Summary of work function, energy above the bulk and density of states near the Fermi level in sheets that contain zirconium

Here we give calculated work function, energy above the bulk and density of states near the Fermi level for 10 sheets that contain zirconium. All values come from PBE+D3(BJ) runs in GPAW.

```
crystal,form,work function (eV),energy above the bulk (J/m²),DOS within 0.2 eV of the Fermi level (states/eV per atom)
Zr2Sn2Se7S,2 layers,5.874,0.41,0.19
ZrHfNbTe6,2 layers,4.683,0.63,0.54
ZrHf2TaSe8,2 layers,5.032,0.50,0.30
ZrMo2S6,2 layers,6.018,0.56,0.59
Zr3TaSe8,2 layers,5.078,0.52,0.31
ZrTaS4,2 layers,5.268,0.52,0.35
ZrMoSe4,2 layers,5.640,0.59,0.55
ZrSnSe4,4 layers,5.832,0.42,0.26
ZrSnTe4,2 layers,5.193,0.48,0.36
ZrTe2,single layer,4.854,0.57,0.34
```

Of all entries, ZrHfNbTe6 has the highest energy above the bulk, at 0.63 J/m², and Zr2Sn2Se7S the lowest, at 0.41 J/m². Looking across the table, energy above the bulk and density of states near the Fermi level mostly move together, a higher energy above the bulk usually meaning a higher density of states near the Fermi level. Compare Zr3TaSe8 and ZrSnTe4: Zr3TaSe8 has the higher energy above the bulk, 0.52 J/m² against 0.48 J/m², yet its density of states near the Fermi level of 0.31 states/eV per atom is lower than the 0.36 states/eV per atom found for ZrSnTe4. Mean energy above the bulk: 0.44 J/m² for the 3 crystals that contain tin, 0.56 J/m² for the others.